For this report, 9 films with (001) faces that contain oxygen were studied. Their mean nearest-neighbour distance, minimum direct gap and electron affinity, as calculated with PBEsol in VASP 6.6.1, are shown in the table.

| crystal | crystal structure | film | mean nearest-neighbour distance (Å) | minimum direct gap (eV) | electron affinity (eV) |
|---|---|---|---|---|---|
| LiAlO2(001) | P4_12_12 | 9.4 Å | 1.77 | 3.8 | 2.534 |
| BaGeO3(001) | P2_12_12_1 | 19.3 Å | 1.92 | 3.5 | 1.883 |
| ZrHfO4(001) | P2/c | 7.9 Å | 2.05 | 3.5 | 2.532 |
| MgTiO3(001) | C2/m | 12.7 Å | 1.90 | 3.0 | 3.656 |
| ZrTiO4(001) | P2/c | 5.1 Å | 1.94 | 2.6 | 3.343 |
| CsSbO2(001) | C2/c | 7.1 Å | 2.21 | 2.5 | 1.928 |
| SiGeO4(001) | P-42_1m | 16.8 Å | 1.80 | 1.0 | 5.333 |
| Ti3O5(001) | Cmcm | 5.0 Å | 1.85 | 0.8 | 3.988 |
| PbO2(001) | rutile | 5.1 Å | 2.05 | 0.4 | 6.130 |

Of the crystals in the table, LiAlO2(001) has the largest minimum direct gap, at 3.8 eV, and PbO2(001) has the smallest minimum direct gap, at 0.4 eV. As a rough trend, the electron affinity is smaller for crystals whose minimum direct gap is larger. LiAlO2(001) and CsSbO2(001) go against this tendency. LiAlO2(001) has the larger minimum direct gap of the two (3.8 eV against 2.5 eV), but its electron affinity (2.534 eV) is larger than that of CsSbO2(001) (1.928 eV).